For 9 films with (10-10) faces, the table shows the mean nearest-neighbour distance and density of states near the Fermi level. These were obtained from PBEsol calculations in GPAW.

\begin{tabular}{lrrrr}
\hline
crystal & crystal structure & film & mean nearest-neighbour distance (Å) & DOS within 0.2 eV of the Fermi level (states/eV per atom) \\
\hline
Ti3Al(10-10) & – & 10 Å, Al at the surface & 2.79 & 1.271 \\
WMoSi2(10-10) & P-3m1 & 10.7 Å & 2.47 & 0.586 \\
In(10-10) & P6\_3/mmc & 11.4 Å & 3.24 & 0.500 \\
ZrHf2C3(10-10) & P-3m1 & 11.3 Å & 2.21 & 0.482 \\
FePd(10-10) & NiAs type & 9.3 Å & 2.56 & 0.794 \\
Cu(10-10) & hcp & 10.9 Å & 2.49 & 0.361 \\
Cs5Rb2Y7(10-10) & – & 8 Å, Rb at the surface & 3.49 & 1.678 \\
Ta2NbP3(10-10) & – & 10 Å, Ta at the surface & 2.48 & 0.490 \\
TaN(10-10) & P-62m & 12.0 Å & 2.08 & 0.343 \\
\hline
\end{tabular}

Of all crystals in the table, Cs5Rb2Y7(10-10) has the highest density of states near the Fermi level, at 1.678 states/eV per atom. The lowest density of states near the Fermi level belongs to TaN(10-10), at 0.343 states/eV per atom. The table shows a link between the two properties. A higher density of states near the Fermi level mostly comes with a larger mean nearest-neighbour distance. The tendency fails for WMoSi2(10-10) and Cu(10-10). Of the two, WMoSi2(10-10) has the higher density of states near the Fermi level, with 0.586 states/eV per atom against 0.361 states/eV per atom. But the mean nearest-neighbour distance of WMoSi2(10-10) is smaller: 2.47 Å against 2.49 Å.